Scope: 7 films that contain nitrogen. Quantities: band gap and ionisation energy. Method: optB88-vdW, run in CP2K. The crystal structures were relaxed beforehand with a different method, r2SCAN.

```
crystal	crystal structure	film	band gap (eV)	ionisation energy (eV)
Ge2SiN4(010)	P2_1/m	4.5 Å	0.56	6.158
Al4PN3(11-20)	P3m1	4.9 Å	1.52	5.339
GaIn5N6(10-10)	P31m	5.2 Å	0.22	5.278
Ga5AsP3N(100)	Imm2	7.5 Å	0.45	5.147
YScInN3(010)	Imm2	7.0 Å	1.22	4.144
Sc5InN6(100)	C2/m	9.6 Å	0.69	3.775
Sc3AlN4(11-20)	R-3m	7.7 Å	0.30	3.676
```

The data give no clear link between the ionisation energy and the band gap. Al4PN3(11-20) and GaIn5N6(10-10) have nearly the same ionisation energy (5.339 eV and 5.278 eV) but clearly different band gaps (1.52 eV and 0.22 eV). The band gap is largest for Al4PN3(11-20), at 1.52 eV, and smallest for GaIn5N6(10-10), at 0.22 eV.